**Calculated electron affinity, ionisation energy and minimum direct gap of films that contain tellurium**

The following table holds calculated electron affinity, ionisation energy and minimum direct gap for 14 films that contain tellurium. We run all calculations with LDA in GPAW 26.7.0. We take the structures from an earlier relaxation with PBEsol.

| crystal | crystal structure | film | electron affinity (eV) | ionisation energy (eV) | minimum direct gap (eV) |
|---|---|---|---|---|---|
| AgBiTeO(100) | P4/nmm | 8.1 Å | 4.03 | 4.28 | 0.25 |
| Sn2PbTe3(001) | – | 10 Å, Sn at the surface | 4.08 | 4.45 | 0.37 |
| Ge2SnPb3Te6(110) | – | 10 Å, Ge at the surface | 4.42 | 4.80 | 0.44 |
| Bi3SbTe4Se2(010) | Cm | 8.6 Å | 4.30 | 4.70 | 0.53 |
| Pb3Te2S(100) | I4/mmm | 8.9 Å | 4.09 | 4.77 | 0.76 |
| Ge2SnTe2Se(010) | Cm | 6.3 Å | 4.28 | 4.81 | 0.77 |
| CdTe(10-10) | wurtzite | 15.8 Å | 4.46 | 5.45 | 0.99 |
| Cd2HgTe2Se(11-20) | P3m1 | 9.0 Å | 4.45 | 5.45 | 1.00 |
| Ge5Te2Se2S(010) | Cm | 4.0 Å | 4.12 | 5.03 | 1.07 |
| Cd3TeSe2(11-20) | P3m1 | 8.8 Å | 4.52 | 5.72 | 1.20 |
| Sb4Te3Se3(010) | C2/m | 4.1 Å | 3.73 | 4.98 | 1.29 |
| Pb2TeSe(11-20) | R-3m | 4.4 Å | 3.59 | 4.84 | 1.35 |
| MgCdTeS(11-20) | P3m1 | 8.6 Å | 4.26 | 6.03 | 1.77 |
| MgZnCdTe3(10-10) | P6_3mc | 3.9 Å | 3.47 | 5.55 | 2.08 |

Of all crystals in the table, MgZnCdTe3(10-10) has the largest minimum direct gap (2.08 eV) and AgBiTeO(100) the smallest (0.25 eV). As a rule, where the ionisation energy is higher, the minimum direct gap is larger too. The tendency does not hold for CdTe(10-10) and Pb2TeSe(11-20). With 5.45 eV against 4.84 eV, CdTe(10-10) has the higher ionisation energy, yet its minimum direct gap (0.99 eV) is smaller than that of Pb2TeSe(11-20) (1.35 eV). Cd2HgTe2Se(11-20) and Sb4Te3Se3(010) likewise go against it. With 5.45 eV, Cd2HgTe2Se(11-20) has a higher ionisation energy than Sb4Te3Se3(010) with 4.98 eV, yet the minimum direct gap of Cd2HgTe2Se(11-20) (1.00 eV) is smaller than that of Sb4Te3Se3(010) (1.29 eV). With 4.80 eV and 4.84 eV, Ge2SnPb3Te6(110) and Pb2TeSe(11-20) hardly differ in ionisation energy. Their minimum direct gaps, 0.44 eV and 1.35 eV, differ clearly. For the 5 crystals that contain cadmium, the mean minimum direct gap is 1.41 eV. For all others it is 0.76 eV.